## A table of volume per atom and density of states near the Fermi level for crystals that contain titanium

Below you will find 8 crystals that contain titanium. Their volume per atom and density of states near the Fermi level were calculated with PBEsol, and GPAW was the program used.

<table>
<tr><th>crystal</th><th>volume per atom (Å³)</th><th>DOS within 0.2 eV of the Fermi level (states/eV per atom)</th></tr>
<tr><td>TiAlMo2 (Heusler)</td><td>15.121</td><td>1.498</td></tr>
<tr><td>TiZn (R-3m)</td><td>15.156</td><td>0.720</td></tr>
<tr><td>Ti3WSi4 (Pm)</td><td>14.307</td><td>0.566</td></tr>
<tr><td>TiPt3Si3Ge (Pm)</td><td>15.428</td><td>0.555</td></tr>
<tr><td>TiNiSi2 (P4/mmm)</td><td>12.479</td><td>0.483</td></tr>
<tr><td>Ti4AlInC2 (P-6m2)</td><td>14.141</td><td>0.316</td></tr>
<tr><td>Ti3TaC4 (Pm-3m)</td><td>10.220</td><td>0.225</td></tr>
<tr><td>ZrTiC2 (I4_1/amd)</td><td>11.366</td><td>0.151</td></tr>
</table>

One trend stands out: when the volume per atom is larger, the density of states near the Fermi level is in most cases higher too. Looking closely, TiPt3Si3Ge and TiAlMo2 do not fit the pattern. The volume per atom is 15.428 Å³ for TiPt3Si3Ge and 15.121 Å³ for TiAlMo2, while the density of states near the Fermi level is 0.555 states/eV per atom for TiPt3Si3Ge and 1.498 states/eV per atom for TiAlMo2, so the density of states near the Fermi level of TiPt3Si3Ge is lower. Splitting the table into two groups helps. Those that contain carbon, 3 crystals in all, average 11.909 Å³ in volume per atom, compared with 14.498 Å³ for the rest. The largest volume per atom belongs to TiPt3Si3Ge, at 15.428 Å³. At the other end sits Ti3TaC4, whose volume per atom of 10.220 Å³ is the smallest in the table. Compare TiAlMo2 and TiZn: their volume per atom is nearly the same (15.121 Å³ and 15.156 Å³), but their density of states near the Fermi level differs clearly (1.498 states/eV per atom and 0.720 states/eV per atom).